## Minimum optical phonon frequency and mean nearest-neighbour distance of crystals that contain oxygen

The table below lists the minimum optical phonon frequency and mean nearest-neighbour distance of 10 crystals that contain oxygen, calculated with SevenNet-l3i5+D3(BJ) in SevenNet 0.13.0.

| crystal | structure | min. optical phonon at Γ (cm⁻¹) | mean nearest-neighbour distance (Å) |
|---|---|---|---|
| CaZrO3 | P3m1 | 160 | 2.1608 |
| La5ScO9 | R3 | 79 | 2.2693 |
| Sr2ZrTiO6 | Amm2 | 68 | 2.0761 |
| ZnSnO2 | P2_1/m | 60 | 2.0952 |
| TiSnPb2O6 | Pmm2 | −59 | 2.0673 |
| BaCaTi2O6 | Imm2 | −102 | 2.0517 |
| LaLuAl2O6 | R32 | −123 | 1.9777 |
| Ca2TaGaO6 | I4/m | −133 | 2.0689 |
| TaSbO5 | I4mm | −141 | 1.9093 |
| BaZrGe2O7 | Imma | −148 | 1.9967 |

Ordering the crystals by mean nearest-neighbour distance shows that the minimum optical phonon frequency mostly follows. Those with a larger mean nearest-neighbour distance usually have a higher minimum optical phonon frequency. A counterexample is provided by Ca2TaGaO6 and BaCaTi2O6. The former has the larger mean nearest-neighbour distance, 2.0689 Å as opposed to 2.0517 Å, but the lower minimum optical phonon frequency, −133 cm⁻¹ as opposed to −102 cm⁻¹. The crystals CaZrO3 and BaZrGe2O7 mark the two ends of the range in minimum optical phonon frequency, with 160 cm⁻¹ and −148 cm⁻¹, respectively. It should be understood that the negative values in the phonon table stand for imaginary frequencies, and that these indicate an instability of the structure in this form.